Calculations with PBE in FLEUR MaX-R8.1 were performed for 8 films with (11-20) faces, and the resulting density of states near the Fermi level and surface energy are collected in the table below.

```
crystal         crystal structure   film  DOS within 0.2 eV of the Fermi level (states/eV per atom)  surface energy (J/m²)
Ir(11-20)                     hcp  8.3 Å                                                      1.179                    2.7
InAgAu3(11-20)               P3m1  6.9 Å                                                      0.409                    0.7
AgPt(11-20)               WC type  5.6 Å                                                      0.569                    1.4
PdPtTe2(11-20)                R3m  8.0 Å                                                      0.615                    0.6
LuSi2(11-20)               P6/mmm  4.1 Å                                                      0.769                    0.9
CuAuSn2(11-20)              P-3m1  4.3 Å                                                      0.502                    0.6
AlCo(11-20)                  R-3m  8.1 Å                                                      0.859                    1.8
AuPd(11-20)                  R-3m  8.6 Å                                                      1.024                    1.3
```

The highest density of states near the Fermi level in the table is found for Ir(11-20) (1.179 states/eV per atom), the lowest for InAgAu3(11-20) (0.409 states/eV per atom). Crystals with a higher density of states near the Fermi level mostly have a higher surface energy as well. An exception is found in LuSi2(11-20) and AgPt(11-20): LuSi2(11-20) has the higher density of states near the Fermi level of the two (0.769 states/eV per atom against 0.569 states/eV per atom), yet its surface energy is lower than that of AgPt(11-20) (0.9 J/m² against 1.4 J/m²).